Below are 9 crystals that contain aluminium. Their band gaps were computed at the G0W0@PBE level with VASP. The geometries used here come from an earlier relaxation with PBE. The mean atomic masses require no calculation. They are taken from the formulas.

```
crystal       structure  band gap (eV)  mean atomic mass (u)
Al5Sb2As3            C2            1.8                  60.3
VAlC2               R3m            1.5                  25.5
Al2InAs2P          Imm2            2.1                  58.3
LiAlS2              R3m            3.2                  24.5
AlGaInB3P3N3         P3            1.4                  31.6
LaYAl2O6           Imm2            6.1                  37.8
Al3GaAs3P          Amm2            1.8                  50.8
Al3InAs4          P-43m            1.9                  61.9
Al3BP4            P-43m            1.7                  27.0
```

For LaYAl2O6 the band gap is 6.1 eV, the largest value in the table. For AlGaInB3P3N3 it is 1.4 eV, the smallest value. We look for a trend between the mean atomic mass and the band gap. This table shows none.